Calculated mean nearest-neighbour distance, band gap and density for 8 crystals that contain cadmium follow. Method: PBE, program: GPAW.

| crystal | structure | mean nearest-neighbour distance (Å) | band gap (eV) | density (g/cm³) |
|---|---|---|---|---|
| Sr2CdHg | Heusler | 3.505 | 0.00 | 6.1 |
| BaCd3Te4 | Pm-3m | 3.228 | 0.00 | 6.1 |
| LuCdGe | P6_3mc | 2.876 | 0.00 | 9.3 |
| In2CdTe4 | I-4 | 2.843 | 0.85 | 5.5 |
| CdHg5Te6 | C2 | 2.751 | 0.53 | 7.8 |
| CdGeAs2 | I-42d | 2.532 | 0.00 | 5.3 |
| CsCdF3 | cubic perovskite | 2.462 | 3.23 | 5.3 |
| V2Cd2O7 | C2/m | 1.818 | 2.38 | 4.5 |

The table shows a tendency for density to follow mean nearest-neighbour distance. Crystals with a larger mean nearest-neighbour distance mostly have a higher density. Sr2CdHg and LuCdGe go against this tendency. Sr2CdHg has the larger mean nearest-neighbour distance (3.505 Å against 2.876 Å), yet its density is lower: 6.1 g/cm³ against 9.3 g/cm³. At the top of the density range is LuCdGe with 9.3 g/cm³. At the bottom is V2Cd2O7 with 4.5 g/cm³.

PBE tends to give band gaps below the measured values. PBE tends to overestimate volumes slightly. Densities are therefore slightly too low.